Density and volume per atom for crystals of space group Cm

The data cover 8 crystals of space group Cm. Their density and volume per atom were computed in the unnamed code at the PBE level. No calculation was needed for the mean atomic mass. The formula determines it.

```json
[
  {"crystal": "TaPtGe4", "density (g/cm³)": 10.42, "volume per atom (Å³)": 17.7, "mean atomic mass (u)": 111.09},
  {"crystal": "Ta2SN4", "density (g/cm³)": 5.50, "volume per atom (Å³)": 19.4, "mean atomic mass (u)": 64.28},
  {"crystal": "ZnS", "density (g/cm³)": 4.01, "volume per atom (Å³)": 20.2, "mean atomic mass (u)": 48.72},
  {"crystal": "Mg13Cu3", "density (g/cm³)": 2.63, "volume per atom (Å³)": 20.0, "mean atomic mass (u)": 31.66},
  {"crystal": "Be3Br", "density (g/cm³)": 2.87, "volume per atom (Å³)": 15.5, "mean atomic mass (u)": 26.74},
  {"crystal": "Al6N", "density (g/cm³)": 2.69, "volume per atom (Å³)": 15.5, "mean atomic mass (u)": 25.13},
  {"crystal": "Sc5Al11N16", "density (g/cm³)": 3.29, "volume per atom (Å³)": 11.8, "mean atomic mass (u)": 23.30},
  {"crystal": "Al8N5", "density (g/cm³)": 2.83, "volume per atom (Å³)": 12.9, "mean atomic mass (u)": 21.99}
]
```

- A higher mean atomic mass tends to go with a larger volume per atom. The rule does not hold for every pair.
- TaPtGe4 and ZnS form an exception. The mean atomic mass of TaPtGe4 is 111.09 u, against 48.72 u for ZnS. The volume per atom of TaPtGe4 is 17.7 Å³, which is smaller than the 20.2 Å³ of ZnS.
- The 3 crystals that contain aluminium have a mean volume per atom of 13.4 Å³. The other crystals have a mean of 18.6 Å³.